Point defects in crystals that contain tellurium: outward shift of the neighbours, defect formation energy and maximum shift of a host atom

The following 14 point defects in crystals that contain tellurium are listed with their outward shift of the neighbours, defect formation energy and maximum shift of a host atom, as calculated in SevenNet with SevenNet-l3i5.

```
crystal    crystal structure                                                       defect  mean outward shift of neighbours (Å)  defect formation energy (eV)  max. shift of a host atom (Å)
NiTe2                   Pa-3                                 Te vacancy, cell of 23 atoms                                   0.2                         0.944                           0.18
PbTe               rock salt                                 Pb vacancy, cell of 31 atoms                                   0.0                         0.473                           0.05
PdTe               NiAs type                          Te-on-Pd antisite, cell of 32 atoms                                   0.2                         0.988                           0.26
Zn3Te2Se              Cmc2_1                   Te vacancy (site 2 of 2), cell of 23 atoms                                   0.0                         2.712                           1.29
LaTeCl                  Pnma                                 Te vacancy, cell of 23 atoms                                   0.0                         2.357                           0.28
PdTe2              CdI2 type                          Te-on-Pd antisite, cell of 27 atoms                                   0.3                         1.990                           0.26
Sb4Te3Se3                 Pm            Te-on-Sb antisite (site 3 of 4), cell of 30 atoms                                   0.0                         0.627                           0.13
Sb2Te2Se                   –  Sb vacancy (next to 3 Se and 3 Te), sheet, cell of 34 atoms                                   0.2                         0.902                           0.36
MnBi2Te4                   –           Te vacancy (next to 3 Mn), sheet, cell of 27 atoms                                   0.3                         1.202                           0.30
Te                    P3_121                                 Te vacancy, cell of 26 atoms                                   0.1                         0.347                           0.41
MgCdTe2                  R3m                          Mg-on-Cd antisite, cell of 28 atoms                                   0.0                        -0.815                           0.05
TeO2                P4_12_12                                 Te vacancy, cell of 23 atoms                                   0.3                         4.966                           1.05
MgZnTeSe                P3m1                                 Te vacancy, cell of 35 atoms                                   0.2                         2.410                           0.59
Pb3Te2Se               P-3m1         Pb vacancy (next to 3 Se and 3 Te), cell of 23 atoms                                   0.0                         1.361                           0.40
```

The table shows a tendency toward a larger maximum shift of a host atom in crystals with a higher defect formation energy. Against the tendency: defect formation energy 1.990 eV for the Te-on-Pd antisite in PdTe2 and 0.347 eV for the Te vacancy in Te, maximum shift of a host atom 0.26 Å and 0.41 Å. The maximum shift of a host atom of the Te-on-Pd antisite in PdTe2 is thus smaller despite its higher defect formation energy.